We calculated the elastic constant C33, minimum optical phonon frequency and Debye temperature of 9 crystals of space group I-4 that contain nitrogen with PET-MAD-S 1.6, using UPET. The table collects the results.

```
crystal	C33 (GPa)	min. optical phonon at Γ (cm⁻¹)	elastic Debye temperature (K)
MgGePb2N4	92	91.3	237
YAl2InN4	167	167.5	508
ScAl2InN4	212	192.4	606
Ge5SnN8	249	116.7	579
Zn2GaPN4	270	176.4	659
AlGa4N5	283	197.5	672
Al4GaN5	293	256.1	862
SiGe5N8	313	157.8	692
Si5CN8	438	283.1	1123
```

The minimum optical phonon frequency ranges from 91.3 cm⁻¹ for MgGePb2N4 up to 283.1 cm⁻¹ for Si5CN8. Crystals with a higher minimum optical phonon frequency mostly have a higher Debye temperature too. Compare ScAl2InN4 and SiGe5N8. The minimum optical phonon frequency of ScAl2InN4 is higher, 192.4 cm⁻¹ against 157.8 cm⁻¹, but its Debye temperature is lower: 606 K against 692 K.